Calculated mean nearest-neighbour distance and surface energy of films with (100) faces

For this exercise we take 13 films with (100) faces and tabulate their mean nearest-neighbour distance and surface energy, values that were calculated with SevenNet-l3i5+D3(BJ) using SevenNet.

| crystal | crystal structure | film | mean nearest-neighbour distance (Å) | surface energy (J/m²) |
|---|---|---|---|---|
| SiO2(100) | rutile | 10.5 Å | 1.744 | 1.54 |
| GeO2(100) | P4_12_12 | 5.0 Å | 1.770 | 0.62 |
| AlGaO3(100) | C2/m | 11.8 Å | 1.814 | 0.72 |
| MgGeO3(100) | C2/m | 16.0 Å | 1.873 | 1.02 |
| Ga2O3(100) | C2/m | 11.9 Å | 1.879 | 0.72 |
| ZrTiO4(100) | C2 | 4.9 Å | 1.883 | 0.88 |
| ZrO2(100) | P4_2/nmc | 5.4 Å | 2.091 | 1.90 |
| RbAuO2(100) | Cmcm | 9.4 Å | 2.218 | 0.31 |
| YSc2In3N6(100) | C2/m | 20.9 Å | 2.276 | 1.34 |
| RbTlO(100) | P4/nmm | 5.1 Å | 2.361 | 0.21 |
| GaInAsP(100) | Pmn2_1 | 8.3 Å | 2.420 | 0.81 |
| LaClO(100) | P4/nmm | 6.2 Å | 2.536 | 0.90 |
| AlIn2SbAs2(100) | Imm2 | 4.3 Å | 2.597 | 0.57 |

The surface energy does not follow the mean nearest-neighbour distance in any obvious way here.